The table lists minimum direct gaps for 11 crystals that contain tantalum, calculated with SCAN in GPAW 26.7.0. Geometries come from an earlier relaxation with PBEsol. The mean atomic mass is given by the formula rather than calculated.

\begin{tabular}{lrrr}
\hline
crystal & structure & minimum direct gap (eV) & mean atomic mass (u) \\
\hline
TaCoSn & half-Heusler & 1.8 & 120 \\
Ba2TaBiO6 & R-3 & 2.8 & 76 \\
TaNbN2 & Imm2 & 0.8 & 75 \\
LuTaO4 & P-4m2 & 3.1 & 70 \\
YTaPb2F12 & C222 & 4.8 & 57 \\
YTaO4 & P-4m2 & 3.3 & 56 \\
Rb2TaNbO6 & Fm-3m & 2.2 & 54 \\
LiTa2CuO6 & R32 & 1.0 & 53 \\
Y3TaO7 & Cmcm & 4.0 & 51 \\
K2TaNbO6 & Fm-3m & 2.3 & 45 \\
Na2TaNbO6 & Fm-3m & 2.4 & 42 \\
\hline
\end{tabular}

Here the minimum direct gap gives no clear indication of the mean atomic mass. In the series Na2TaNbO6 2.4 eV, K2TaNbO6 2.3 eV, Rb2TaNbO6 2.2 eV, where one element moves down its group, the minimum direct gap falls at each step.